Crystals of four elements: density and effective electron mass

This table gives density and effective electron mass for 9 crystals of four elements. They were computed in GPAW 26.7.0 at the PBE+D3(BJ) level.

```
crystal             density (g/cm³)  electron mass (mₑ)
As4Se3SI4 (Pm)                5.387                0.24
Ga6TeSe3S2 (P321)             4.761                0.13
ZrTiI2N2 (Pmm2)               5.269                0.34
AlIn2As2P (Cm)                4.770                0.06
Mo2TeSe2S (P2_1/m)            6.839                0.61
ZnCd2SnO4 (Pmm2)              6.288                0.70
LuTlPI (R3m)                  7.452                0.59
K2CdH2Br2 (P4/mmm)            3.380                0.45
MoGeAs2F4 (Amm2)              4.028                1.40
```

The highest density in the table belongs to LuTlPI, at 7.452 g/cm³, and the lowest to K2CdH2Br2, at 3.380 g/cm³. Within this table, the effective electron mass does not follow the density in any clear way.